For 8 crystals that contain titanium, the static permittivity, density, refractive index and minimum optical phonon frequency were calculated in VASP at the PBE level and are listed below.

```
crystal,structure,static relative permittivity,density (g/cm³),long-wavelength refractive index,min. optical phonon at Γ (cm⁻¹)
Rb2TiF6,P-3m1,8.9,3.558,1.506,56
TiGeO4,F-43m,5.3,2.207,1.629,-60
Cs2TiCl6,Fm-3m,7.1,2.962,1.723,42
MgTiO3,R-3,19.8,3.797,2.168,216
TiSnO4,I-4m2,95.9,4.880,2.320,73
SrCaTi2O6,Amm2,65.3,4.414,2.333,77
CdTiO3,R-3,23.7,5.643,2.387,105
TiO2,C2/m,34.5,3.624,2.470,118
```

By and large, static permittivity increases along with density across these crystals. Compare CdTiO3 with SrCaTi2O6. The density of CdTiO3 is higher (5.643 g/cm³ against 4.414 g/cm³), yet its static permittivity (23.7) is lower than that of SrCaTi2O6 (65.3).

Reading the table: phonon frequencies listed as negative are imaginary frequencies. Where one appears, the structure is not stable in this form.